## Table of volume per atom and c/a ratio for crystals of two elements

For 8 crystals of two elements we calculated volume per atom and c/a ratio with PBE, using the unnamed plane-wave code, and collected the results in the table. The column for mean atomic mass is taken from the formula, not from the calculations.

| crystal | structure | volume per atom (Å³) | mean atomic mass (u) | c/a |
|---|---|---|---|---|
| SnSe2 | rutile | 28.9 | 92.22 | 0.613 |
| VO2 | rutile | 9.9 | 27.65 | 0.619 |
| MgF2 | rutile | 11.4 | 20.77 | 0.658 |
| MoP | P-6m2 | 14.5 | 63.46 | 0.986 |
| TaSi2 | P6_222 | 14.7 | 79.04 | 1.375 |
| NbSi2 | P6_222 | 14.7 | 49.69 | 1.376 |
| VSi2 | P6_222 | 12.8 | 35.70 | 1.394 |
| Co2Si | P4/nmm | 11.4 | 48.65 | 1.665 |

For these crystals, the c/a ratio and the volume per atom show no evident connection. Compare SnSe2 and VO2. Their c/a ratios are nearly equal (0.613 against 0.619), yet the volume per atom of SnSe2 is 28.9 Å³ and that of VO2 is 9.9 Å³.